Mean nearest-neighbour distance and density in a set of crystals that contain barium

Calculations with PBEsol in VASP provide the mean nearest-neighbour distance and density of 17 crystals that contain barium, which are given in the table below.

```
crystal        structure  mean nearest-neighbour distance (Å)  density (g/cm³)
Ba2NbInO6          Fm-3m                               2.1871              6.8
BaZrIn6           P4/mmm                               3.1943              7.5
Ba2VBiN4            P4mm                               2.2033              7.0
BaScIr6Si4        P6/mmm                               2.5479             12.2
Ba3Sr3Sn2S2        P-4m2                               3.0855              4.2
BaTeS2           P-42_1m                               2.6758              5.4
Ba2InBiO6          Fm-3m                               2.2757              7.7
Ba2PbBi2          Cmc2_1                               3.2574              7.5
BaSn2              P-3m1                               3.1113              6.0
Ba2NaIO6           Fm-3m                               2.1374              6.0
Ba4Pd8Sb4P3N        I4mm                               2.5915              7.5
BaNaTiNbO6         F-43m                               2.1361              5.3
BaTi2SnO6         P4/mmm                               2.1235              6.1
Ba3SbP              Pmm2                               3.2354              4.1
Ba4TiNbSn2O12     I4/mmm                               2.1857              6.7
BaMnO3            P6_3cm                               2.0724              5.8
BaGa2SnO6            R32                               2.0218              6.9
```

For this set, the density and the mean nearest-neighbour distance appear to be unrelated. The highest density is found for BaScIr6Si4 and the lowest for Ba3SbP. The density of BaTeS2, 5.4 g/cm³, lies close to that of BaNaTiNbO6, 5.3 g/cm³. The mean nearest-neighbour distance, however, is 2.6758 Å for BaTeS2 and 2.1361 Å for BaNaTiNbO6.